## Computed minimum direct gap and mean nearest-neighbour distance for crystals that contain gallium

For 10 crystals that contain gallium, the minimum direct gap and mean nearest-neighbour distance given below were calculated at the optB88-vdW level using SIESTA 5.4.2. The mean atomic mass is not a calculated result but follows directly from the chemical formula.

| crystal | structure | mean atomic mass (u) | minimum direct gap (eV) | mean nearest-neighbour distance (Å) |
|---|---|---|---|---|
| Zn2GaPN4 | I-4 | 35.9 | 2.960 | 1.8122 |
| ScGa2N3 | I-4m2 | 37.7 | 2.267 | 2.0138 |
| GaAlP2 | P-4m2 | 39.7 | 1.742 | 2.3943 |
| Al2GaInP4 | Pm | 45.3 | 1.470 | 2.4153 |
| GaP | P6_3/mmc | 50.3 | 0.750 | 2.2812 |
| GaS | P-6m2 | 50.9 | 1.317 | 2.3819 |
| YGaIn2N4 | Pm | 55.5 | 0.680 | 2.1035 |
| AgGaS2 | I-42d | 60.4 | 0.940 | 2.3973 |
| Ga3InSeS3 | P3m1 | 62.4 | 0.809 | 2.4706 |
| Ga2TeSe | Cm | 86.5 | 0.364 | 2.5412 |

Mean atomic mass and minimum direct gap broadly run against each other in this set, with a higher mean atomic mass usually matched by a smaller minimum direct gap. The tendency does not hold for AgGaS2 and GaP. Although AgGaS2 has a higher mean atomic mass (60.4 u, against 50.3 u for GaP), its minimum direct gap of 0.940 eV is larger than the 0.750 eV of GaP. Ga3InSeS3 and YGaIn2N4 also do not follow the trend. The mean atomic mass is higher for Ga3InSeS3 (62.4 u) than for YGaIn2N4 (55.5 u), while the minimum direct gap of Ga3InSeS3 (0.809 eV) is larger than that of YGaIn2N4 (0.680 eV). In terms of minimum direct gap, Zn2GaPN4 (2.960 eV) and Ga2TeSe (0.364 eV) mark the two ends of the range.